Calculated density of states near the Fermi level, volume per atom and density of crystals that contain osmium

Below are 14 crystals that contain osmium with their density of states near the Fermi level, volume per atom and density. The values come from r2SCAN calculations in the unnamed code. Unlike the other columns, the mean atomic mass comes directly from the formula.

```
crystal    structure  DOS within 0.2 eV of the Fermi level (states/eV per atom)  volume per atom (Å³)  mean atomic mass (u)  density (g/cm³)
OsB2            Pmmn                                                       0.18                 9.150                 70.62           12.815
K2OsMoO6      P4/mmm                                                       0.27                11.862                 46.04            6.445
LiOsSi2O6      Fm-3m                                                       0.28                10.941                 34.93            5.302
LiOsGe2O6      Fm-3m                                                       0.29                11.115                 43.84            6.550
LiOsSn2O6      Fm-3m                                                       0.30                11.877                 53.06            7.418
OsB2        P6_3/mmc                                                       0.31                 9.034                 70.62           12.979
LiOsPb2O6      Fm-3m                                                       0.31                12.280                 70.76            9.568
SrMgOsO4        I4mm                                                       0.37                12.688                 52.31            6.846
SrZnOsO4        I4mm                                                       0.40                12.898                 58.18            7.490
HfOsSi         P-62m                                                       0.41                15.589                132.27           14.089
BaSrOsO4        I4mm                                                       0.42                14.484                 68.45            7.848
LuOs3B2       P6/mmm                                                       0.50                13.103                127.88           16.207
NbOsO4          Cmmm                                                       0.50                11.277                 57.86            8.519
Nb3Os          Pm-3n                                                       0.61                17.040                117.24           11.425
```

The volume per atom ranges from 9.034 Å³ for OsB2 (P6_3/mmc) to 17.040 Å³ for Nb3Os. There is a general tendency for the volume per atom to increase with the density of states near the Fermi level. Compare OsB2 (P6_3/mmc) with K2OsMoO6: the density of states near the Fermi level is 0.31 states/eV per atom and 0.27 states/eV per atom respectively, so OsB2 (P6_3/mmc) has the higher density of states near the Fermi level, yet its volume per atom is smaller (9.034 Å³ against 11.862 Å³). NbOsO4 and SrMgOsO4 are a further exception. NbOsO4 has the higher density of states near the Fermi level (0.50 states/eV per atom against 0.37 states/eV per atom), yet its volume per atom of 11.277 Å³ is smaller than that of SrMgOsO4, which is 12.688 Å³. Averaged over the 3 crystals that contain boron, the volume per atom is 10.429 Å³, against 12.914 Å³ for the rest.